Density and volume per atom of crystals that contain platinum

What follows are the calculated density and volume per atom of 14 crystals that contain platinum. The method was PBEsol, and the program was Quantum ESPRESSO. The mean atomic mass needs no simulation. Each formula determines it.

```
crystal	structure	density (g/cm³)	volume per atom (Å³)	mean atomic mass (u)
CoNiPtSi6	Imm2	6.49	13.686	53.5
NiPtRuSi6	Imm2	6.66	14.488	58.2
PtGe3TeSe3	P4/mmm	7.72	20.897	97.2
Ti2PtMo	Heusler	10.73	14.966	96.7
Al2CuPtRu2	P4/mmm	10.75	13.247	85.8
Pt2MoSi3	Pmc2_1	10.88	14.503	95.1
MnFeNi5Pt	P4/mmm	10.92	11.394	74.9
Fe2NiPt	Cmmm	12.42	12.215	91.4
TiCuPtRu	Pmmm	12.51	13.529	101.9
CuPt	WC type	16.03	13.397	129.3
FeNiPt2	Cmmm	16.04	13.064	126.2
AlPtW6	Pm-3	17.92	15.351	165.6
MnPt3	Cu3Au type	18.35	14.479	160.0
ZnAu5Pt6	P-6m2	19.65	15.637	185.1
```

The density is highest for ZnAu5Pt6 (19.65 g/cm³) and lowest for CoNiPtSi6 (6.49 g/cm³). The mean atomic mass and the density mostly move together. A higher mean atomic mass usually comes with a higher density.

The tendency does not hold for PtGe3TeSe3 and MnFeNi5Pt. Of the two, PtGe3TeSe3 has the higher mean atomic mass, at 97.2 u compared with 74.9 u. But its density of 7.72 g/cm³ is lower than the 10.92 g/cm³ of MnFeNi5Pt. PtGe3TeSe3 is built from heavier atoms than MnFeNi5Pt. Even so, its density is lower. Each atom in PtGe3TeSe3 has 20.897 Å³ of room, while in MnFeNi5Pt it has only 11.394 Å³. Because density is mass per volume, the looser packing decides the outcome. Ti2PtMo and Fe2NiPt also go against the trend. Ti2PtMo has the higher mean atomic mass, at 96.7 u against 91.4 u. Yet its density of 10.73 g/cm³ is lower than the 12.42 g/cm³ of Fe2NiPt. One might expect Ti2PtMo to be denser, since its atoms weigh more. It is not. Its atoms occupy 14.966 Å³ each, compared with 12.215 Å³ in Fe2NiPt. That larger volume is the whole explanation. Split the table in two. The 3 crystals that contain silicon average 8.01 g/cm³ in density, and the remaining ones average 13.91 g/cm³.